### Comparing surface energy and mean nearest-neighbour distance across films with (100) faces

The following table covers 11 films with (100) faces. It shows their calculated surface energy and mean nearest-neighbour distance, obtained with SevenNet-0 in SevenNet.

```
crystal,crystal structure,film,surface energy (J/m²),mean nearest-neighbour distance (Å)
WMo(100),Cmmm,11.0 Å,4.2,2.661
Hf3Si2(100),P4/mbm,3.5 Å,2.5,2.640
Hf4CN(100),Cmmm,11.4 Å,1.9,2.232
CoNiCu2(100),I-4m2,3.5 Å,1.8,2.455
Ni2SiGe(100),Pmn2_1,6.7 Å,1.3,2.294
WGe2(100),I4/mmm,5.0 Å,1.1,2.568
Al3Ni2Pt(100),Cmmm,8.3 Å,1.0,2.488
LaCoSi(100),P4/nmm,8.1 Å,1.0,2.463
VO2(100),P4_2/mnm,4.6 Å,0.6,1.816
AlGaO3(100),C2/m,11.7 Å,0.6,1.861
MgSiO3(100),C2/m,12.6 Å,0.1,1.719
```

On the whole, a higher surface energy goes with a larger mean nearest-neighbour distance in this table. A few crystals may not follow this. Not every pair fits. Compare Hf4CN(100) (surface energy 1.9 J/m², mean nearest-neighbour distance 2.232 Å) with Al3Ni2Pt(100) (surface energy 1.0 J/m², mean nearest-neighbour distance 2.488 Å). The surface energy is higher for Hf4CN(100), and yet the mean nearest-neighbour distance is smaller. The mean nearest-neighbour distance is largest for WMo(100) (2.661 Å) and smallest for MgSiO3(100) (1.719 Å).